### Overview of distance to the site's neighbours and change in volume per atom in point defects in crystals that contain titanium

Below are the distance to the site's neighbours and change in volume per atom of 6 point defects in crystals that contain titanium. All values come from PBE calculations run in the unnamed code.

```
crystal     crystal structure                      defect  mean distance to neighbours (Å)  change in volume (%)
PbTiO3                   I4/m  Ge-doped, cell of 40 atoms                             2.37                   0.2
TiAu4                    I4/m  Nb-doped, cell of 30 atoms                             2.90                   0.4
Ti3CN2                  P-3m1                     12.5% B                             2.17                   1.4
TiTa3C4                  Pmmm  Hf-doped, cell of 32 atoms                             2.26                   0.7
BaTi2PbO6                Imm2                    12.5% Fe                             1.86                  -0.2
Ti3TaSi3Ge               Pmm2   V-doped, cell of 32 atoms                             2.80                  -0.6
```

Ti3CN2 with 12.5% B shows the largest change in volume per atom in the table (1.4 %). The smallest change in volume per atom belongs to V-doped Ti3TaSi3Ge (-0.6 %). The data give no clear connection between distance to the site's neighbours and change in volume per atom.